## Formation energies of crystals of space group Pmna

Values of formation energies for 10 crystals of space group Pmna are given below. They were calculated with VASP 6.6.1 at the PBEsol level. The mean atomic mass needs no calculation. It is fixed by the formula.

| crystal | formation energy (eV/atom) | mean atomic mass (u) |
|---|---|---|
| Nb2Co2CuAg | 0.19 | 79 |
| ZrTiTa2W2 | 0.15 | 145 |
| ZnTe5 | 0.11 | 117 |
| HgTe5 | 0.10 | 140 |
| CdTe5 | 0.08 | 125 |
| SnSb | 0.03 | 120 |
| TaPb2BiO6 | -1.71 | 90 |
| TaFePb2O6 | -1.84 | 75 |
| Sr2HfSnO6 | -2.93 | 57 |
| Sr2ZrHfO6 | -3.46 | 54 |

Crystals with a higher formation energy mostly have a higher mean atomic mass as well. An exception: Nb2Co2CuAg has a higher formation energy than CdTe5 (0.19 eV/atom against 0.08 eV/atom), yet its mean atomic mass of 79 u is lower than the 125 u of CdTe5. Splitting the table, the 4 crystals that contain oxygen average -2.48 eV/atom in formation energy. The others average 0.11 eV/atom.